# Computed data for crystals that contain palladium: density and volume per atom

For 16 crystals that contain palladium, the table gives the density and volume per atom as calculated with MACE-MPA-0 in MACE 0.3.16. Unlike the other columns, the mean atomic mass follows directly from the formula. These calculations do not show whether all of these crystals can be made, and some exist only on paper.

```
crystal         structure  density (g/cm³)  volume per atom (Å³)  mean atomic mass (u)
PdBi2                P31m           11.009                26.366                   175
PdBi               Cmc2_1           11.953                21.908                   158
Sc4PdPt3Sb4         P-43m            8.708                21.588                   113
AgPd                 P3m1           10.675                16.667                   107
Pd16SbPI2             I-4           10.157                17.242                   105
Pd2Ge                Pnma           10.186                15.512                    95
TiPdSn       half-Heusler            7.570                19.962                    91
CoPd                 Cmmm           10.265                13.375                    83
MnPd                 R-3m            8.692                15.413                    81
Ag2PdO2              Immm            8.169                14.398                    71
Co5Pd               P-3m1            9.402                11.807                    67
Zr2TiPdSi4             Pm            5.806                16.055                    56
Li3PdOs3O8           R-3m            8.454                10.816                    55
Pd2BC2             I4/mmm            7.671                10.723                    50
Al6Ni5Pd             C2/m            6.247                12.443                    47
BaNaPdH3         P6_3/mmc            4.555                16.389                    45
```

PdBi2 has the largest volume per atom in the table (26.366 Å³), and Pd2BC2 has the smallest volume per atom (10.723 Å³). The crystals with a higher mean atomic mass mostly also have a larger volume per atom. One exception is CoPd, whose mean atomic mass (83 u) is higher than that of BaNaPdH3 (45 u) while its volume per atom (13.375 Å³) is smaller than that of BaNaPdH3 (16.389 Å³).